# Survey of density of states at the Fermi level and maximum atomic spin moment across crystals of space group P3m1

The table below lists the density of states at the Fermi level and maximum atomic spin moment of 10 crystals of space group P3m1, calculated with rVV10 in VASP. It should be added that the mean atomic mass follows from the formula alone and is not an outcome of the calculations. These calculations do not indicate whether each crystal can be produced. Some of the crystals considered exist only on paper.

<table>
<tr><th>crystal</th><th>DOS at the Fermi level (states/eV per atom)</th><th>mean atomic mass (u)</th><th>max. spin moment of an atom (μB)</th></tr>
<tr><td>VGe2PS5</td><td>0.58</td><td>43.1</td><td>1.774</td></tr>
<tr><td>Mn2PCl</td><td>0.39</td><td>44.1</td><td>3.636</td></tr>
<tr><td>Mn2PBr</td><td>0.49</td><td>55.2</td><td>3.633</td></tr>
<tr><td>Mn2AsBr</td><td>0.41</td><td>66.2</td><td>3.628</td></tr>
<tr><td>Mn2PI</td><td>0.50</td><td>66.9</td><td>3.632</td></tr>
<tr><td>VGe2SbSe5</td><td>0.34</td><td>79.2</td><td>2.018</td></tr>
<tr><td>ReSnSeS3</td><td>0.40</td><td>80.0</td><td>0.835</td></tr>
<tr><td>Re2SeS3</td><td>0.88</td><td>91.3</td><td>0.312</td></tr>
<tr><td>VWTe2S2</td><td>0.31</td><td>92.4</td><td>0.744</td></tr>
<tr><td>VGe2SbTe5</td><td>0.50</td><td>106.2</td><td>2.103</td></tr>
</table>

The highest density of states at the Fermi level in the table belongs to Re2SeS3, with 0.88 states/eV per atom. At the other end of the range lies VWTe2S2, with 0.31 states/eV per atom. No consistent tendency in the maximum atomic spin moment can be read from the density of states at the Fermi level for this set of crystals. In the sequence Mn2PCl 0.39 states/eV per atom, Mn2PBr 0.49 states/eV per atom, Mn2PI 0.50 states/eV per atom, only one element changes, descending one group of the periodic table, and each step raises the density of states at the Fermi level.